## Estimated Vickers hardness and longitudinal speed of sound of crystals that contain arsenic

The table lists the estimated Vickers hardness and longitudinal speed of sound of 11 crystals that contain arsenic, calculated with MACE-MPA-0 in MACE.

| crystal | estimated Vickers hardness (GPa) | longitudinal speed of sound (km/s) |
|---|---|---|
| In7As6P (R3m) | 3 | 4.004 |
| GaInAs2 (R3m) | 3 | 4.023 |
| AlGa2In2Sb2As3 (Cm) | 4 | 4.073 |
| AlIn2As2P (P3m1) | 4 | 4.585 |
| Ga4InAs5 (R3m) | 4 | 4.269 |
| Al2Ga4SbAs5 (P3m1) | 5 | 4.753 |
| AlAs (zinc blende) | 5 | 6.055 |
| Al5SbAs2P2 (I-4m2) | 6 | 6.221 |
| Ga3InAsN3 (Amm2) | 6 | 4.834 |
| Ga5As2P3 (R3m) | 6 | 5.375 |
| Al4AsP3 (Amm2) | 6 | 7.493 |

The longitudinal speed of sound is highest for Al4AsP3, at 7.493 km/s, and lowest for In7As6P, at 4.004 km/s. Compared pair by pair, the crystal whose longitudinal speed of sound is higher usually has the higher estimated Vickers hardness too. The tendency does not hold for AlAs and Ga3InAsN3. Although AlAs has a higher longitudinal speed of sound (6.055 km/s against 4.834 km/s), its estimated Vickers hardness of 5 GPa is lower than the 6 GPa of Ga3InAsN3. Averaged over the 6 crystals that contain indium, the longitudinal speed of sound is 4.298 km/s. For the rest it is 5.979 km/s.